Here we have 8 crystals of the 2H-MoS2 type. Their density and lattice parameter a were computed with r2SCAN+rVV10, using the unnamed code. The mean atomic mass simply comes from the formula and is not an output of the calculations.

<table>
<tr><th>crystal</th><th>mean atomic mass (u)</th><th>density (g/cm³)</th><th>a (Å)</th></tr>
<tr><td>PtSe2</td><td>117.7</td><td>9.33</td><td>3.591</td></tr>
<tr><td>WSe2</td><td>113.9</td><td>9.16</td><td>3.300</td></tr>
<tr><td>WS2</td><td>82.7</td><td>7.58</td><td>3.170</td></tr>
<tr><td>MoTe2</td><td>117.0</td><td>7.57</td><td>3.542</td></tr>
<tr><td>HgI2</td><td>151.5</td><td>7.01</td><td>4.155</td></tr>
<tr><td>MoSe2</td><td>84.6</td><td>6.80</td><td>3.305</td></tr>
<tr><td>MoS2</td><td>53.4</td><td>4.90</td><td>3.173</td></tr>
<tr><td>SiS2</td><td>30.7</td><td>2.80</td><td>3.224</td></tr>
</table>

As a rule, crystals with a higher mean atomic mass here also have a larger lattice parameter a, though not every pair follows it. Look at WS2 and SiS2 to see that the rule is not strict: WS2 has a higher mean atomic mass (82.7 u against 30.7 u), but a smaller lattice parameter a (3.170 Å against 3.224 Å). For the lattice parameter a, the extremes are HgI2 (4.155 Å) and WS2 (3.170 Å). Look at MoS2 3.173 Å, MoSe2 3.305 Å, MoTe2 3.542 Å: a single element moves down its group, and the lattice parameter a goes up every time. Taking the 3 crystals that contain sulfur on their own gives a mean lattice parameter a of 3.189 Å, against 3.579 Å for the others.